## Crystals that contain molybdenum: volume per atom and density

For 14 crystals that contain molybdenum, the volume per atom and density were calculated with PET-OMat-S+D3(BJ), using UPET 0.3.1. The results are given in the following table. The mean atomic mass in the table is not a result of the calculations. It follows directly from the chemical formula.

| crystal | structure | volume per atom (Å³) | mean atomic mass (u) | density (g/cm³) |
|---|---|---|---|---|
| WMoTe4 | P-6m2 | 24.33 | 132 | 9.0 |
| WMoTe2Se2 | P-6m2 | 21.96 | 115 | 8.7 |
| WMoSe4 | C2/m | 19.88 | 99 | 8.3 |
| WMoO4 | P-6m2 | 11.56 | 57 | 8.2 |
| W2MoSe2S4 | P3m1 | 18.31 | 83 | 7.6 |
| TiCo2MoSi2 | Pmc2_1 | 12.33 | 53 | 7.1 |
| W3MoS8 | P-6m2 | 17.60 | 75 | 7.1 |
| W3MoS8 | Imm2 | 17.60 | 75 | 7.1 |
| W3MoS8 | Pmm2 | 17.60 | 75 | 7.1 |
| Mo4Te2Se3S3 | P3m1 | 19.84 | 81 | 6.8 |
| MoTe4Br | P-1 | 28.78 | 114 | 6.6 |
| HfGa2MoO8 | Cm | 12.85 | 45 | 5.8 |
| CdMoSiO6 | P312 | 11.39 | 37 | 5.4 |
| Ta2Mo2O11 | R-3m | 15.72 | 49 | 5.1 |

As a tendency, the crystals whose mean atomic mass is higher also show a higher density. Against the tendency, MoTe4Br shows a higher mean atomic mass than WMoO4 (114 u against 57 u) together with a lower density (6.6 g/cm³ against 8.2 g/cm³). MoTe4Br is the less dense of the two even though its atoms are heavier. The reason is that they take up more room, with a volume per atom of 28.78 Å³ against 11.56 Å³ for WMoO4. Since density is the mean atomic mass divided by the volume per atom, the larger volume outweighs the heavier atoms. Of all entries, WMoTe4 has the highest density (9.0 g/cm³) and Ta2Mo2O11 the lowest (5.1 g/cm³). Although WMoTe2Se2 and MoTe4Br are close in mean atomic mass, at 115 u and 114 u, their density is 8.7 g/cm³ and 6.6 g/cm³ respectively.